# Density and volume per atom of elemental crystals

The table lists the density and volume per atom of 10 elemental crystals, calculated with PBE in the unnamed code.

| crystal | density (g/cm³) | volume per atom (Å³) |
|---|---|---|
| Pd (Cmmm) | 10.63 | 16.62 |
| Os (diamond) | 14.73 | 21.45 |
| P (P4_122) | 2.15 | 23.98 |
| Ge (Cmme) | 4.79 | 25.18 |
| Sb (R-3m) | 6.29 | 32.15 |
| Na (Pm-3n) | 1.02 | 37.27 |
| Sr (Pm-3m) | 2.58 | 56.32 |
| K (P4/mmm) | 0.77 | 84.53 |
| Rb (R-3m) | 1.50 | 94.35 |
| K (Cmmm) | 0.65 | 100.46 |

Broadly, volume per atom and density run opposite, so a larger volume per atom usually means a lower density. Compare Sb and P: the volume per atom is 32.15 Å³ against 23.98 Å³, so larger for Sb, but the density of Sb, 6.29 g/cm³, is higher than the 2.15 g/cm³ of P. Mean atomic mass is 122 u for Sb and 31 u for P. This difference is why Sb is denser even with the larger volume per atom. The volume per atom ranges from 16.62 Å³ for Pd to 100.46 Å³ for K (Cmmm).